The table lists 9 point defects in crystals that contain aluminium with their maximum shift of a host atom and outward shift of the neighbours. Every value comes from my GFN1-xTB calculations in tblite.

| crystal | crystal structure | defect | max. shift of a host atom (Å) | mean outward shift of neighbours (Å) |
|---|---|---|---|---|
| Al4AsP3 | R3m | As vacancy, cell of 31 atoms | 0.525 | -0.42 |
| AlGa6SbAs6 | Cm | Sb-on-Ga antisite (site 3 of 6), cell of 28 atoms | 0.443 | 0.20 |
| Al2InBP4 | Cm | Al-on-B antisite, cell of 32 atoms | 0.300 | 0.20 |
| Al6SbAs3P2 | Cm | Sb-on-P antisite, cell of 36 atoms | 0.258 | 0.20 |
| Al2InP3 | Imm2 | Al-on-In antisite, cell of 30 atoms | 0.224 | -0.22 |
| Al2Ga3As5 | R3m | Ga vacancy (site 2 of 3), cell of 39 atoms | 0.188 | -0.17 |
| Al5GaAs6 | Pmm2 | Ga-on-Al antisite (site 3 of 3), cell of 24 atoms | 0.082 | 0.06 |
| Al3Ga2As5 | R3m | Al-on-Ga antisite (site 1 of 2), cell of 30 atoms | 0.068 | -0.07 |
| AlGa3As3P | R3m | P-on-As antisite (next to 1 Al and 3 Ga), cell of 32 atoms | 0.064 | -0.04 |

In this table, outward shift of the neighbours does not follow maximum shift of a host atom in any consistent direction. The As vacancy in Al4AsP3 comes out on top in maximum shift of a host atom at 0.525 Å, while the P-on-As antisite in AlGa3As3P sits at the bottom with 0.064 Å. Split by whether they contain gallium, the crystals give mean maximum shifts of a host atom of 0.169 Å (those 5) and 0.327 Å (the rest).